The band gaps given below for 8 crystals that contain oxygen come from calculations with HSE06@PBE in GPAW 26.7.0. The crystal structures had been relaxed beforehand with PBE. The column of mean atomic masses is derived from the formulas, not from the calculations.

```
crystal,mean atomic mass (u),band gap (eV)
NaMgBO3 (C2/c),18,5.36
Ca2ZrHfO6 (P4/mmm),45,5.26
HfSi2SnO8 (P3),40,5.16
Lu2Si3N4O3 (P-42_1m),45,3.91
HfZnIn2O6 (R-3),57,3.72
ZnO (P6_3mc),41,2.36
Mg2Zn2Cd2S5O (Cm),48,2.22
Sr6SiGeO2 (Pmma),66,0.78
```

- Across the table, the band gap ranges from 0.78 eV for Sr6SiGeO2 to 5.36 eV for NaMgBO3.
- The mean atomic mass and the band gap broadly move in opposite directions: a higher mean atomic mass usually comes with a smaller band gap.
- Ca2ZrHfO6 and ZnO go against this tendency: with a mean atomic mass of 45 u, Ca2ZrHfO6 exceeds ZnO (41 u) in this respect, yet its band gap, 5.26 eV, is larger than that of ZnO, 2.36 eV.
- Taken as a group, the 3 crystals that contain hafnium average 4.71 eV in band gap, against 2.93 eV for all other entries.

Some of these crystals exist only on paper, and calculations like these do not show which of them can be made.